**Crystals of three elements: calculated volumes per atom**

In a series of Quantum ESPRESSO calculations with PBEsol, the volumes per atom were determined for 13 crystals of three elements, and the table summarizes the outcome. The mean atomic mass listed for each crystal follows from its formula alone and does not come from the calculations.

| crystal | volume per atom (Å³) | mean atomic mass (u) |
|---|---|---|
| Hf3NbN4 (Pm-3m) | 11.2 | 86 |
| Li2W2O7 (P-1) | 12.4 | 45 |
| Cu7AgO4 (C2/m) | 13.0 | 51 |
| La4Hf3O12 (R-3) | 13.4 | 68 |
| ZnCdO2 (Pmn2_1) | 13.7 | 52 |
| La3NbO7 (Cmcm) | 14.7 | 57 |
| TaPdSi (Pnma) | 14.7 | 105 |
| Sc3CdC (Pm-3m) | 18.4 | 52 |
| LiRhPb4 (I422) | 22.3 | 156 |
| Ga5CuSe8 (P-42m) | 23.1 | 75 |
| In3SbP2 (Imm2) | 28.1 | 88 |
| PdSnSb2 (R3m) | 29.9 | 117 |
| CsLaTe2 (R-3m) | 41.7 | 132 |

On the whole, the volume per atom is larger where the mean atomic mass is higher, even if not every pair of crystals follows this pattern. Not all crystals follow the trend, as Hf3NbN4 and Sc3CdC show. The mean atomic mass is higher for Hf3NbN4 (86 u versus 52 u), but the volume per atom of Hf3NbN4, 11.2 Å³, is smaller than that of Sc3CdC, 18.4 Å³. Another exception is found when TaPdSi is compared with Ga5CuSe8. With 105 u against 75 u, TaPdSi has the higher mean atomic mass of the two, yet its volume per atom is smaller, namely 14.7 Å³ as opposed to 23.1 Å³ for Ga5CuSe8. The volume per atom spans a range from 11.2 Å³ for Hf3NbN4 up to 41.7 Å³ for CsLaTe2.